# Worked example with crystals that contain niobium: maximum atomic spin moments

In this example, Quantum ESPRESSO and PBE were used to calculate the maximum atomic spin moments for 10 crystals that contain niobium, and the results are collected in the table below. As a preparation step, all crystal structures were relaxed with PBEsol. The column with the mean atomic mass is worked out from the formula and is not an output of the calculations.

```
crystal              mean atomic mass (u)  max. spin moment of an atom (μB)
TiTa2NbCo8 (R3m)                       81                              0.35
TiNbCoRu (Imma)                        75                              1.33
Hf2Nb2CrN5 (I4/mmm)                    66                              2.18
Nb2CrN3 (P-6m2)                        47                              1.21
HfNbV2O8 (P2)                          42                              1.16
NbMnO4 (Cmmm)                          35                              3.15
NbCrO4 (Cmmm)                          35                              2.28
TiNbO4 (P-4m2)                         34                              0.37
Li2Nb3MnO8 (R3m)                       34                              3.47
TiNbV2O8 (Cmm2)                        31                              1.07
```

In this set of crystals, the maximum atomic spin moment does not tell us much about the mean atomic mass. The two show no clear connection. Among these crystals, Li2Nb3MnO8 has the largest maximum atomic spin moment (3.47 μB). The smallest value, 0.35 μB, is found for TiTa2NbCo8. Splitting the table into two groups helps. Those that contain titanium, 4 crystals in all, average 0.78 μB in maximum atomic spin moment, compared with 2.24 μB for the rest.